Volume per atom, density and formation energy for crystals that contain strontium

I computed volume per atom, density and formation energy for 10 crystals that contain strontium with SevenNet-l3i5, using SevenNet. The results are in the table. The mean atomic mass column comes straight from the formula.

| crystal | mean atomic mass (u) | volume per atom (Å³) | density (g/cm³) | formation energy (eV/atom) |
|---|---|---|---|---|
| Sr4InAuN2 (Amm2) | 86.29 | 25.42 | 5.637 | −0.584 |
| BaSrTi2S6 (P4/mmm) | 51.30 | 22.34 | 3.814 | −1.583 |
| Sr2NiCuAs2 (P-6m2) | 74.55 | 22.23 | 5.569 | −0.799 |
| SrHf2PbO6 (P-6m2) | 74.78 | 15.85 | 7.837 | −2.560 |
| SrCaPb2O6 (P4/mmm) | 63.81 | 15.59 | 6.795 | −1.535 |
| BaSr3Zr4O12 (Pm) | 47.85 | 14.61 | 5.438 | −3.233 |
| Sr2Nb2O7 (Cmc2_1) | 43.00 | 14.47 | 4.935 | −2.857 |
| SrNb2PbO6 (P4/mmm) | 57.66 | 13.77 | 6.955 | −2.349 |
| SrCaRu2O6 (I-42m) | 42.58 | 12.18 | 5.806 | −1.757 |
| SrSiB12 (P4/mmm) | 17.53 | 10.34 | 2.816 | 0.003 |

I find no clear relation between the density and the formation energy in this table. Crystals that contain oxygen (6 of them) show a mean formation energy of −2.382 eV/atom. The others show −0.741 eV/atom. The formation energy is highest for SrSiB12, with 0.003 eV/atom, and lowest for BaSr3Zr4O12, with −3.233 eV/atom.